For 13 crystals of space group R32, the maximum zone-centre phonon frequency without LO shift, formation energy, density and mean nearest-neighbour distance listed here were obtained from calculations with MACE-MPA-0, carried out in MACE 0.3.16.

| crystal | max. phonon at Γ, no LO shift (cm⁻¹) | formation energy (eV/atom) | density (g/cm³) | mean nearest-neighbour distance (Å) |
|---|---|---|---|---|
| IrRu5 | 213.4 | -0.03 | 13.82 | 2.67 |
| Ni5Sn | 259.5 | -0.06 | 9.31 | 2.54 |
| Pd3Se2 | 141.2 | -0.25 | 8.15 | 2.55 |
| Pd5Sn | 188.6 | -0.33 | 11.11 | 2.82 |
| Mn6TeSe5 | 171.3 | -0.35 | 5.70 | 2.68 |
| GaInSe3 | 191.6 | -0.40 | 5.76 | 2.63 |
| CaZrRu2O6 | 591.1 | -1.99 | 6.32 | 2.06 |
| BaZrGa2O6 | 692.4 | -2.40 | 6.36 | 2.05 |
| TiAl2BiO6 | 748.5 | -2.49 | 6.51 | 1.96 |
| LaScIn2O6 | 608.9 | -2.52 | 6.15 | 2.12 |
| LaYGa2O6 | 671.6 | -2.81 | 6.53 | 2.06 |
| LaTiAl2O6 | 770.0 | -3.10 | 5.37 | 1.97 |
| SrSc2B2O7 | 1180.4 | -3.14 | 2.53 | 1.61 |

The maximum zone-centre phonon frequency without LO shift ranges from 141.2 cm⁻¹ for Pd3Se2 to 1180.4 cm⁻¹ for SrSc2B2O7. A tendency is apparent: the maximum zone-centre phonon frequency without LO shift is mostly lower in those crystals where the mean nearest-neighbour distance is larger. An exception is found in IrRu5 and Pd3Se2. The mean nearest-neighbour distance of IrRu5 is larger (2.67 Å against 2.55 Å), but its maximum zone-centre phonon frequency without LO shift, at 213.4 cm⁻¹, is higher than that of Pd3Se2, at 141.2 cm⁻¹. A mean maximum zone-centre phonon frequency without LO shift of 751.8 cm⁻¹ is found for the 7 crystals that contain oxygen, and one of 194.3 cm⁻¹ for all other crystals in the table.